The longitudinal speed of sound, bulk modulus and shear modulus shown here were calculated for 15 crystals that contain indium with the unnamed plane-wave code at the PBEsol level.

| crystal | structure | longitudinal speed of sound (km/s) | bulk modulus (GPa) | shear modulus (GPa) |
|---|---|---|---|---|
| YSc3Al4In4N12 | P3m1 | 7.723 | 205.6 | 117 |
| Sc3Ga2InN6 | Cm | 7.669 | 206.3 | 112 |
| Sc3InO6 | R3 | 7.649 | 181.4 | 77 |
| Sr2MnInO5F | Pmmm | 6.358 | 137.7 | 72 |
| MgAlInO4 | R3m | 7.229 | 165.7 | 67 |
| GaIn3N4 | R3m | 5.718 | 143.6 | 58 |
| Ga3InAs2P2 | Pm | 5.074 | 71.8 | 41 |
| Al2Ga3InAs6 | C222 | 4.942 | 67.6 | 38 |
| Al5InSbAs4P | Cm | 5.325 | 67.5 | 35 |
| AlIn4As2P3 | R3m | 4.739 | 65.0 | 32 |
| GaIn5SbP5 | P3m1 | 4.537 | 62.1 | 29 |
| La4InTe3 | I4/mmm | 3.757 | 57.3 | 27 |
| AlIn3Sb3P | R3m | 3.955 | 49.4 | 24 |
| In3SbAs2 | Cmc2_1 | 3.802 | 50.7 | 23 |
| In5Sb3As2 | Imm2 | 3.689 | 47.0 | 23 |

The highest bulk modulus belongs to Sc3Ga2InN6 with 206.3 GPa, the lowest bulk modulus to In5Sb3As2 with 47.0 GPa. Shear modulus and bulk modulus mostly change together, with higher shear moduli going along with higher bulk moduli. Compare YSc3Al4In4N12 and Sc3Ga2InN6. With 117 GPa, the shear modulus of YSc3Al4In4N12 is higher than the 112 GPa of Sc3Ga2InN6, yet its bulk modulus, 205.6 GPa, is lower than 206.3 GPa. Crystals that contain scandium, 3 in number, average 197.8 GPa in bulk modulus, compared with 82.1 GPa for the rest.